### Table of crystals that contain aluminium with band gaps

We calculated the band gaps of 13 crystals that contain aluminium. The method was HSE06+D3(BJ)-ATM. The calculations ran in the unnamed plane-wave code. These calculations start from structures relaxed with PBE. Note the difference between the columns. The mean atomic mass follows from the formula, not from the calculations.

| crystal | band gap (eV) | mean atomic mass (u) |
|---|---|---|
| Al2TlCuO4 (P-6m2) | 0.000 | 48 |
| AlGaIn5N7 (R3m) | 0.895 | 55 |
| AlIn6N7 (C2/m) | 1.044 | 58 |
| AlIn3As2P2 (Pmm2) | 1.133 | 73 |
| Sc3Al2N5 (I4/mmm) | 1.148 | 26 |
| Sc6AlN7 (C2/m) | 1.197 | 28 |
| AlGa4In3N8 (Pm) | 1.702 | 48 |
| AlGa6N7 (C2/m) | 2.021 | 39 |
| YAlGa2N4 (Pm) | 2.867 | 39 |
| Y2AlGa2InN6 (P1) | 3.241 | 45 |
| ScAlGa2N4 (Pm) | 3.796 | 33 |
| AlN (wurtzite) | 5.385 | 20 |
| KAlF4 (I-4m2) | 8.610 | 24 |

Compare the mean atomic mass with the band gap. Where the mean atomic mass is higher, the band gap tends to be smaller. Compare Y2AlGa2InN6 with Sc3Al2N5. Y2AlGa2InN6 has a mean atomic mass of 45 u, Sc3Al2N5 one of 26 u. Still, Y2AlGa2InN6 has a larger band gap, with 3.241 eV against 1.148 eV. KAlF4 has the largest band gap, with 8.610 eV. Al2TlCuO4 has the smallest, with 0.000 eV. Calculations of this kind do not show whether all of these crystals can be made. Some of them exist only on paper.